# Crystals that contain lead: mean nearest-neighbour distance and formation energy

We run VASP with PBEsol on 12 crystals that contain lead and report their calculated mean nearest-neighbour distance and formation energy in the table. The column for mean atomic mass follows directly from each formula and involves no calculation of the crystal.

```
crystal,mean atomic mass (u),mean nearest-neighbour distance (Å),formation energy (eV/atom)
LiAgPbN2 (P-4m2),70,2.253,0.571
Al7Pb (P4/mmm),50,2.866,0.141
La2Zn6SiPb3 (P-6m2),110,2.810,-0.042
SnPbSbCl (Amm2),121,2.993,-0.262
SnPbPBr (P2/m),109,2.908,-0.363
Sn3Pb3Te2SeS3 (Cm),117,2.900,-0.423
CdSn2PbS4 (P4/mmm),86,2.852,-0.469
ZnSnPb3S5 (I4mm),97,2.586,-0.486
Pb4TeSe3 (Cmmm),149,3.062,-0.487
La8Sn5Pb (I-4),137,3.225,-0.768
SnPbO3 (Pnma),75,2.164,-1.499
BaZrHfPbO6 (Pmmm),71,2.241,-3.010
```

Crystals with a larger mean nearest-neighbour distance mostly have a higher mean atomic mass as well. Al7Pb and ZnSnPb3S5 run against this tendency: Al7Pb has the larger mean nearest-neighbour distance of the two (2.866 Å against 2.586 Å), yet its mean atomic mass, 50 u, is lower than that of ZnSnPb3S5, 97 u. The tendency also fails for LiAgPbN2 and SnPbO3. Here LiAgPbN2 reaches 2.253 Å in mean nearest-neighbour distance against 2.164 Å for SnPbO3, so its mean nearest-neighbour distance is larger, yet its mean atomic mass is lower, with 70 u against 75 u. Al7Pb and Sn3Pb3Te2SeS3 have nearly the same mean nearest-neighbour distance (2.866 Å and 2.900 Å) but clearly different values of the mean atomic mass (50 u and 117 u).